**Films that contain oxygen: ionisation energy, electron affinity and minimum direct gap**

The table lists the ionisation energy, electron affinity and minimum direct gap of 9 films that contain oxygen. All values were calculated with LDA in VASP. The crystal structures were relaxed beforehand with PBE.

| crystal | crystal structure | film | ionisation energy (eV) | electron affinity (eV) | minimum direct gap (eV) |
|---|---|---|---|---|---|
| Cu2O(111) | Pn-3m | 9.9 Å | 5.251 | 4.75 | 0.504 |
| InHO2(110) | Pmn2_1 | 13.6 Å | 6.938 | 5.66 | 1.315 |
| Ge2N2O(010) | Cmc2_1 | 5.8 Å | 6.709 | 5.27 | 1.439 |
| NaYO2(11-20) | R-3m | 5.1 Å | 4.184 | 2.30 | 1.881 |
| Ga2O3(100) | C2/m | 12.1 Å | 7.394 | 5.50 | 1.908 |
| Li2Nb2SO5(10-11) | – | 9 Å, S at the surface | 7.156 | 4.78 | 2.454 |
| HfO2(110) | I4_1/amd | 7.1 Å | 6.291 | 3.05 | 3.243 |
| SiGeO4(110) | C222_1 | 5.1 Å | 8.752 | 4.81 | 4.001 |
| CO2(100) | P4_12_12 | 4.1 Å | 8.363 | 3.71 | 4.728 |

SiGeO4(110) has the highest ionisation energy in the table, at 8.752 eV. NaYO2(11-20) has the lowest ionisation energy, at 4.184 eV. On the whole, the minimum direct gap and the ionisation energy rise together, though not in every case. NaYO2(11-20) and InHO2(110) run the other way. The minimum direct gap of NaYO2(11-20), at 1.881 eV, is larger than the 1.315 eV of InHO2(110), yet the ionisation energy of NaYO2(11-20) is lower, at 4.184 eV against 6.938 eV. The minimum direct gap of NaYO2(11-20) (1.881 eV) is close to that of Ga2O3(100) (1.908 eV). Their ionisation energy, however, differs clearly, at 4.184 eV against 7.394 eV.